Crystals that contain gold: minimum optical phonon frequency, elastic constant C11 and elastic constant C13

The table lists the minimum optical phonon frequency, elastic constant C11 and elastic constant C13 of 12 crystals that contain gold. All values were calculated with PET-OMAD-S in UPET 0.3.1.

```
crystal           min. optical phonon at Γ (cm⁻¹)  C11 (GPa)  C13 (GPa)
RbAu3Se2 (P-3m1)                               36         30         11
Li4Au (R-3m)                                   39         40         11
CsAu3IN (P3m1)                                 28         42          6
AuBiS2 (P-6m2)                                 50         44         49
AgAu2Sn (P-6m2)                                78         85         76
Al2CuAu (P-3m1)                               100        105         79
CuAuSn2 (P-3m1)                                81        111         63
Ag4Au (R-3m)                                   42        184         87
TiAu (P4/nmm)                                 106        196        114
CuAu (P4/mmm)                                 145        202        141
ScAuO2 (R-3m)                                 104        205        115
AuC6 (P6/mmm)                                 -49        622         18
```

CuAu has the highest minimum optical phonon frequency, 145 cm⁻¹. AuC6 has the lowest minimum optical phonon frequency, -49 cm⁻¹. The elastic constant C13 largely follows the minimum optical phonon frequency. Crystals with a higher minimum optical phonon frequency mostly show a higher elastic constant C13. CuAuSn2 and Ag4Au go against this trend. The minimum optical phonon frequency of CuAuSn2 is higher (81 cm⁻¹ against 42 cm⁻¹). Yet its elastic constant C13 is lower: 63 GPa against 87 GPa.

In the phonon table, a negative frequency represents an imaginary one. An imaginary frequency implies that the structure is unstable in this form.